## Distance to the site's neighbours, substitution energy and change in volume per atom in sulfur-doped crystals

This table covers 11 sulfur-doped crystals. It shows distance to the site's neighbours, substitution energy and change in volume per atom. Each value is a MACE-MPA-0+D3(BJ) result from MACE 0.3.16.

```
crystal    crystal structure                                                              defect  mean distance to neighbours (Å)  substitution energy (eV)  change in volume (%)
KBr                     R-3m  S-doped, −2.4% biaxial strain in the (111) plane, cell of 32 atoms                           3.0750                       2.7                -1.135
Cd8Te3Se5                 Cm                                           S-doped, cell of 32 atoms                           2.6003                      -0.1                -0.851
SbSeI                   Pnma                                           S-doped, cell of 24 atoms                           2.6497                      -0.1                -0.746
MoSe2               P6_3/mmc                                           S-doped, cell of 24 atoms                           2.4162                      -0.4                -0.738
AlSe                   P-6m2                                           S-doped, cell of 32 atoms                           2.3311                      -0.4                -0.665
Ga4As3P                P-43m                                           S-doped, cell of 32 atoms                           2.4761                      -0.3                 0.094
Sr3P4                   Fdd2                                           S-doped, cell of 28 atoms                           2.5330                      -0.8                 0.413
SiC                      R3m                                           S-doped, cell of 70 atoms                           2.1964                       1.4                 1.430
GaCuO2                Pna2_1                                           S-doped, cell of 32 atoms                           2.2204                       1.4                 2.220
Zn3Cd2O5                  Cm                                           S-doped, cell of 30 atoms                           2.3955                       1.5                 2.365
LiCl               rock salt                                           S-doped, cell of 54 atoms                           2.3742                       3.2                 2.599
```

There is a tendency here. Crystals with a larger distance to the site's neighbours mostly show a smaller change in volume per atom. Take S-doped LiCl and S-doped SiC. S-doped LiCl has the larger distance to the site's neighbours, 2.3742 Å against 2.1964 Å. But its change in volume per atom is larger, 2.599 % against 1.430 %.

S-doped Sr3P4 and S-doped MoSe2 also break the pattern. S-doped Sr3P4 has the larger distance to the site's neighbours, 2.5330 Å against 2.4162 Å. Yet its change in volume per atom is larger: 0.413 % against -0.738 %. A similar distance to the site's neighbours does not mean a similar change in volume per atom. S-doped MoSe2 and S-doped Zn3Cd2O5 show this: 2.4162 Å and 2.3955 Å, but -0.738 % and 2.365 %. All defects here are neutral. Energies refer to atoms exchanged with the pure elements.